For 7 crystals of space group Fmm2 that contain nitrogen, the lattice parameter b and volume per atom given here come from PBEsol calculations run in the unnamed code.

| crystal | b (Å) | volume per atom (Å³) |
|---|---|---|
| Nb4C3N | 6.013 | 11.1 |
| Nb4CN3 | 5.918 | 10.8 |
| Ta2V2CN3 | 5.734 | 9.7 |
| Sc7AlN8 | 8.863 | 12.7 |
| Ta2V2C3N | 5.831 | 10.1 |
| AlGaIn2As2N2 | 7.870 | 18.3 |
| CrW3C2N2 | 5.666 | 9.7 |

Crystals with a larger lattice parameter b mostly have a larger volume per atom as well, though not without exception. Compare Sc7AlN8 with AlGaIn2As2N2: the lattice parameter b is 8.863 Å against 7.870 Å, while the volume per atom is 12.7 Å³ against 18.3 Å³, so the volume per atom of Sc7AlN8 is smaller despite its larger lattice parameter b.